**The Debye temperature and Young's modulus of crystals that contain iron**

We calculated the Debye temperature and Young's modulus for 13 crystals that contain iron with MEAM in LAMMPS 22 Jul 2025, and the results are listed below.

```json
[
  {"crystal": "MnFeCo3Ni3 (R-3m)", "elastic Debye temperature (K)": 463, "Young's modulus (GPa)": 218.1},
  {"crystal": "MnFeCo2 (P4/mmm)", "elastic Debye temperature (K)": 389, "Young's modulus (GPa)": 154.9},
  {"crystal": "FeCo4Ni3 (P-4m2)", "elastic Debye temperature (K)": 465, "Young's modulus (GPa)": 223.1},
  {"crystal": "FeNi2 (I4/mmm)", "elastic Debye temperature (K)": 427, "Young's modulus (GPa)": 185.7},
  {"crystal": "MnFe2Co3 (Cmmm)", "elastic Debye temperature (K)": 428, "Young's modulus (GPa)": 185.3},
  {"crystal": "Fe2Co3Ni3 (Pmmm)", "elastic Debye temperature (K)": 485, "Young's modulus (GPa)": 238.8},
  {"crystal": "Fe3Ni (Fm-3m)", "elastic Debye temperature (K)": 422, "Young's modulus (GPa)": 176.0},
  {"crystal": "MnFeCo2 (P2/m)", "elastic Debye temperature (K)": 394, "Young's modulus (GPa)": 158.9},
  {"crystal": "FePd (P3m1)", "elastic Debye temperature (K)": 306, "Young's modulus (GPa)": 128.9},
  {"crystal": "MnFeNi6 (Fm-3m)", "elastic Debye temperature (K)": 441, "Young's modulus (GPa)": 197.8},
  {"crystal": "FeCo (CsCl type)", "elastic Debye temperature (K)": 469, "Young's modulus (GPa)": 220.8},
  {"crystal": "MnFeCo6 (Fm-3m)", "elastic Debye temperature (K)": 453, "Young's modulus (GPa)": 210.7},
  {"crystal": "Mn3Fe13 (P4/mmm)", "elastic Debye temperature (K)": 473, "Young's modulus (GPa)": 211.7}
]
```

The Young's modulus runs from 128.9 GPa for FePd up to 238.8 GPa for Fe2Co3Ni3. Crystals with a higher Debye temperature mostly have a higher Young's modulus as well. Here is one case that does not fit: the Debye temperature is 473 K for Mn3Fe13 and 465 K for FeCo4Ni3, while the Young's modulus is 211.7 GPa for Mn3Fe13 and 223.1 GPa for FeCo4Ni3, so Mn3Fe13 has the lower Young's modulus of the two.